VASP calculations at the PBEsol level were carried out for 11 point defects in crystals that contain molybdenum, and the resulting substitution energy and distance to the site's neighbours are tabulated below.

| crystal | crystal structure | defect | substitution energy (eV) | mean distance to neighbours (Å) |
|---|---|---|---|---|
| ZrMo2 | cubic Laves | W-doped, cell of 24 atoms | 0.01 | 2.6717 |
| WMoSi3Ge | P4mm | Ga-doped, cell of 24 atoms | 0.52 | 2.6716 |
| WMoSi4 | P2 | Nb-doped, cell of 36 atoms | -0.89 | 2.6282 |
| W3MoSi8 | P2/m | Ta-doped, cell of 24 atoms | -0.11 | 2.6265 |
| AlMoB | Cmcm | Sn-doped, cell of 30 atoms | 1.76 | 2.4737 |
| NbMo2CN2 | P-6m2 | P-doped, cell of 24 atoms | 0.96 | 2.2972 |
| TiAl2Mo3C2 | P3m1 | P-doped, cell of 32 atoms | 1.49 | 2.2593 |
| TaMoN | P4/nmm | O-doped, cell of 24 atoms | -0.65 | 2.2493 |
| TiMoN2 | P3m1 | V-doped, cell of 32 atoms | -1.07 | 2.1386 |
| MoC | WC type | Mn-doped, cell of 36 atoms | 0.91 | 2.1265 |
| W3MoO12 | P4 | Nb-doped, cell of 32 atoms | 0.09 | 1.9225 |

The distance to the site's neighbours ranges from 1.9225 Å for Nb-doped W3MoO12 to 2.6717 Å for W-doped ZrMo2. The substitution energy and the distance to the site's neighbours do not appear to be related in any clear way here. Defect energies are given for neutral defects, with atoms exchanged with the pure elements.